## Band gap and volume per atom of crystals of space group R3 that contain carbon

The table lists 7 crystals of space group R3 that contain carbon with their band gap and volume per atom. We calculate all values with PBEsol in Quantum ESPRESSO.

| crystal | band gap (eV) | volume per atom (Å³) |
|---|---|---|
| NbV3W2C3 | 0.00 | 11.707 |
| GaIn3C6N12 | 2.04 | 13.368 |
| CaMgSiCO6 | 4.09 | 11.462 |
| TaWMoC3 | 0.00 | 10.557 |
| Ga3InC6N12 | 1.90 | 12.060 |
| Si7C | 0.00 | 15.529 |
| Nb2V3WC3 | 0.00 | 11.974 |

The volume per atom of Si7C is 15.529 Å³. This is the largest value here. The smallest value belongs to TaWMoC3, at 10.557 Å³. The volume per atom neither rises nor falls in any clear way with the band gap here. Group the crystals. Those that contain tungsten (3 of them) average 11.413 Å³ in volume per atom. The remaining ones average 13.105 Å³.

As a rule, PBEsol underestimates band gaps compared with measurement.